Each row gives surface energy, work function and density of states near the Fermi level for one of 12 films with (11-20) faces that contain gallium. The values come from PBEsol calculations in VASP.

| crystal | crystal structure | film | surface energy (J/m²) | work function (eV) | DOS within 0.2 eV of the Fermi level (states/eV per atom) |
|---|---|---|---|---|---|
| SrGaCu2(11-20) | R-3m | 8.5 Å | 1.1 | 3.609 | 0.680 |
| SrAlGa(11-20) | P-6m2 | 8.7 Å | 1.1 | 3.609 | 0.763 |
| Li3Ga2(11-20) | R-3m | 8.7 Å | 0.9 | 3.808 | 0.330 |
| LaGa2(11-20) | P6/mmm | 10.7 Å | 1.4 | 3.890 | 0.878 |
| Ga3InC3(11-20) | P-6m2 | 5.2 Å | 1.6 | 4.369 | 0.436 |
| Ti2Ga(11-20) | P6_3/mmc | 9.0 Å | 2.0 | 4.370 | 1.368 |
| Al2Ga2PdGe(11-20) | R3m | 8.6 Å | 0.9 | 4.494 | 0.335 |
| GaCu2Bi(11-20) | P-6m2 | 6.1 Å | 0.8 | 4.502 | 0.621 |
| AlGaPN(11-20) | R3m | 5.1 Å | 0.8 | 4.560 | 0.342 |
| Al2GaCo2(11-20) | P3m1 | 8.0 Å | 1.9 | 4.732 | 0.871 |
| GaSbP6(11-20) | R3m | 14.5 Å | 0.4 | 4.869 | 0.190 |
| Ga2Te3(11-20) | R-3m | 6.1 Å | 0.4 | 4.869 | 0.462 |

Crystals with a higher surface energy mostly have a higher density of states near the Fermi level as well. The tendency does not hold for Li3Ga2(11-20) and Ga2Te3(11-20). Here Li3Ga2(11-20) has the higher surface energy, 0.9 J/m² against 0.4 J/m², but a lower density of states near the Fermi level, 0.330 states/eV per atom against 0.462 states/eV per atom. The highest density of states near the Fermi level is found for Ti2Ga(11-20), with 1.368 states/eV per atom. The lowest is found for GaSbP6(11-20), with 0.190 states/eV per atom.